# Mean nearest-neighbour distance and work function of films with (0001) faces that contain aluminium: calculated values

The table lists the mean nearest-neighbour distance and work function of 9 films with (0001) faces that contain aluminium, as calculated at the PBE level with VASP.

```json
[
  {"crystal": "AlCo2Si2(0001)", "crystal structure": "P-3m1", "film": "9.3 Å", "mean nearest-neighbour distance (Å)": 2.3180, "work function (eV)": 4.836},
  {"crystal": "GaAlP2(0001)", "crystal structure": "–", "film": "13 Å, Al at the surface", "mean nearest-neighbour distance (Å)": 2.3463, "work function (eV)": 4.374},
  {"crystal": "Al3Ni2(0001)", "crystal structure": "–", "film": "12 Å, Ni at the surface", "mean nearest-neighbour distance (Å)": 2.4769, "work function (eV)": 4.573},
  {"crystal": "Mn3Al3Ir2(0001)", "crystal structure": "–", "film": "8 Å, Al at the surface", "mean nearest-neighbour distance (Å)": 2.4842, "work function (eV)": 4.639},
  {"crystal": "Al3Cu2(0001)", "crystal structure": "–", "film": "12 Å, Cu at the surface", "mean nearest-neighbour distance (Å)": 2.6058, "work function (eV)": 4.601},
  {"crystal": "Al3In2(0001)", "crystal structure": "–", "film": "12 Å, In at the surface", "mean nearest-neighbour distance (Å)": 2.8403, "work function (eV)": 3.663},
  {"crystal": "Al(0001)", "crystal structure": "–", "film": "12 Å, Al at the surface", "mean nearest-neighbour distance (Å)": 2.8537, "work function (eV)": 4.119},
  {"crystal": "Al9InAg2(0001)", "crystal structure": "–", "film": "8 Å, Ag at the surface", "mean nearest-neighbour distance (Å)": 2.9082, "work function (eV)": 4.101},
  {"crystal": "Al2Tl3(0001)", "crystal structure": "–", "film": "14 Å, Al at the surface", "mean nearest-neighbour distance (Å)": 3.1659, "work function (eV)": 3.994}
]
```

The largest work function in the table is found for AlCo2Si2(0001) (4.836 eV), and the smallest for Al3In2(0001) (3.663 eV). The work function and the mean nearest-neighbour distance are found to change in opposite directions in most cases. A departure from this tendency is seen for Mn3Al3Ir2(0001) and GaAlP2(0001). Although the work function of Mn3Al3Ir2(0001) (4.639 eV) is larger than that of GaAlP2(0001) (4.374 eV), its mean nearest-neighbour distance is larger, at 2.4842 Å against 2.3463 Å.